## The quasiparticle mass enhancement, maximum instantaneous d-shell moment, maximum lasting d-shell moment and Sommerfeld coefficient of crystals that contain carbon

None of the numbers in this table were measured. They are the quasiparticle mass enhancement, maximum instantaneous d-shell moment, maximum lasting d-shell moment and Sommerfeld coefficient of 13 crystals that contain carbon, computed with PBEsol+DMFT in w2dynamics 1.1.5 on the bands of Quantum ESPRESSO 7.5. These calculations start from structures that had already been relaxed, using r2SCAN rather than the method applied here. DMFT describes the paramagnet at 600 K.

```
crystal	structure	mass enhancement	max. instantaneous moment of a d shell (μB)	max. lasting moment of a d shell (μB)	Sommerfeld coefficient γ (mJ/(K²·mol of atoms))
Zn2Ni6C	Fm-3m	1.3	0.997	0.020	0.4
TiAlWC	P-3m1	1.0	1.551	0.039	0.8
TiWSiC	R3m	1.1	1.569	0.117	1.9
Ta2NbCN2	Pm	1.0	1.607	0.066	0.5
TaNbSi2C4	P3m1	1.0	1.620	0.087	0.9
TaNbCN	Pmm2	1.0	1.637	0.084	1.3
ZrNbCN	R3m	1.1	1.641	0.077	0.9
Ti2Nb4C3	P-3m1	1.1	1.696	0.110	2.4
Zr2Nb4C3	P-3m1	1.1	1.698	0.104	2.1
MoC	P6_3/mmc	1.1	1.731	0.099	0.8
V2W3C5	P-6m2	1.2	1.749	0.227	1.4
V2C	CdI2 type	1.2	1.770	0.102	1.0
HfTaVC3	Imm2	1.2	1.776	0.253	1.1
```

The maximum lasting d-shell moment and the maximum instantaneous d-shell moment are broadly linked, in that crystals with a larger maximum lasting d-shell moment mostly show a larger maximum instantaneous d-shell moment. Compare TiWSiC and ZrNbCN: the maximum lasting d-shell moment is larger for TiWSiC (0.117 μB, against 0.077 μB), while the maximum instantaneous d-shell moment is smaller (1.569 μB, against 1.641 μB). A further exception appears with Ti2Nb4C3 and MoC. The maximum lasting d-shell moment of Ti2Nb4C3 is larger, at 0.110 μB compared with 0.099 μB for MoC, but its maximum instantaneous d-shell moment, 1.696 μB, is smaller than that of MoC, which is 1.731 μB. Of all the crystals in the table, HfTaVC3 has the largest maximum instantaneous d-shell moment, at 1.776 μB, and Zn2Ni6C has the smallest, at 0.997 μB.

Calculations of this kind do not show whether all of these crystals can actually be made, and some of them exist only on paper.